# Density of states near the Fermi level, distance to the site's neighbours, change in volume per atom and substitution energy of point defects in crystals that contain tin

The following table contains calculated values: the density of states near the Fermi level, distance to the site's neighbours, change in volume per atom and substitution energy of 11 point defects in crystals that contain tin, obtained with r2SCAN in the unnamed code.

```
crystal,crystal structure,defect,DOS within 0.4 eV of the Fermi level (states/eV per atom),mean distance to neighbours (Å),change in volume (%),substitution energy (eV)
ZrHfSn,P-62m,"Na-doped, cell of 27 atoms",0.62,2.82,0.258,1.499
NiCuPd4Sn2,Pmmm,"Zn-doped, cell of 32 atoms",0.43,2.76,1.156,0.147
Ir5Sn7,I4mm,"Ru-doped, cell of 36 atoms",0.38,2.74,-0.177,0.357
Au5Sn,R32,"Mo-doped, cell of 24 atoms",0.41,2.88,-1.691,1.744
Ba5Ga5Sn,P-6m2,"Al-doped, cell of 44 atoms",0.42,3.52,0.093,1.970
SiSn2Pb,P2_1/m,"Ga-doped, cell of 32 atoms",0.17,2.61,-2.066,-0.392
Pd5SnP,P4/mmm,"Ge-doped, cell of 28 atoms",0.39,2.80,-1.018,0.700
MnCo2Sn,Heusler,"Ni-doped, cell of 32 atoms",0.47,2.60,0.369,-0.531
RhSn2,I4/mcm,"In-doped, cell of 24 atoms",0.36,3.23,-0.100,-0.138
Mn3SnC,Pm-3m,"P-doped, cell of 40 atoms",0.56,2.26,4.121,0.068
GeSn6C5,P3m1,"P-doped, cell of 36 atoms",0.14,1.79,-1.991,-1.091
```

On the whole, the crystals with the larger distance to the site's neighbours are also those with the higher substitution energy. Compare In-doped RhSn2 with Ru-doped Ir5Sn7. The distance to the site's neighbours is larger for In-doped RhSn2 (3.23 Å, against 2.74 Å), while the substitution energy of In-doped RhSn2 is lower (−0.138 eV, against 0.357 eV). The energies listed are for neutral defects, where atoms are exchanged with the pure elements.